The formation energy, volume per atom and maximum atomic spin moment of 15 crystals that contain lithium were calculated with PBE+U in VASP 6.6.1 and are gathered in the table that follows. Mean atomic masses are listed for reference. They follow from the formulas rather than from the calculations.

```
crystal       structure  mean atomic mass (u)  formation energy (eV/atom)  volume per atom (Å³)  max. spin moment of an atom (μB)
LiFe11O17            Cm                  30.8                      −1.697                 13.04                               4.3
Li3Cr2NiO6         C2/m                  23.3                      −2.117                  9.03                               2.8
LiVAsO4            Cmcm                  28.1                      −2.102                 11.46                               2.7
Li2Mn3CoO8         C2/m                  26.1                      −1.968                 10.09                               3.9
Li4Mn3In3O12       F222                  33.1                      −1.993                 11.43                               3.7
Li3Mn2GaO6         C2/m                  24.7                      −2.203                  9.54                               3.8
LiFeS2O8           P2_1                  21.2                      −1.958                 11.84                               4.3
Li2CrBeO4        C222_1                  17.4                      −2.405                 10.09                               2.0
Li2Mn3NiO8         R-3m                  26.1                      −1.952                 10.21                               3.2
RbLiMnO3           Cmcm                  32.6                      −1.896                 13.13                               3.0
LiCrAgF6          P-31c                  31.2                      −2.482                 12.76                               2.9
Li3Ni2SbO6         C2/m                  29.7                      −1.928                  9.63                               1.8
SrLiV2F11          I4/m                  27.0                      −3.204                 11.26                               1.0
CsLiVO3            Cmcm                  39.8                      −2.362                 17.40                               1.1
LiFeSbO4           Imma                  35.5                      −1.956                 12.15                               3.8
```

On the whole, the mean atomic mass follows the volume per atom. Where the volume per atom is larger, the mean atomic mass is usually higher too. Among the crystals that break the pattern are LiFeS2O8 and Li3Ni2SbO6, where a larger volume per atom for LiFeS2O8 (11.84 Å³ against 9.63 Å³) goes with a lower mean atomic mass (21.2 u against 29.7 u). The largest volume per atom in the set belongs to CsLiVO3 (17.40 Å³), and the smallest belongs to Li3Cr2NiO6 (9.03 Å³). The 3 crystals that contain nickel have a mean volume per atom of 9.62 Å³, while the remaining ones average 12.02 Å³.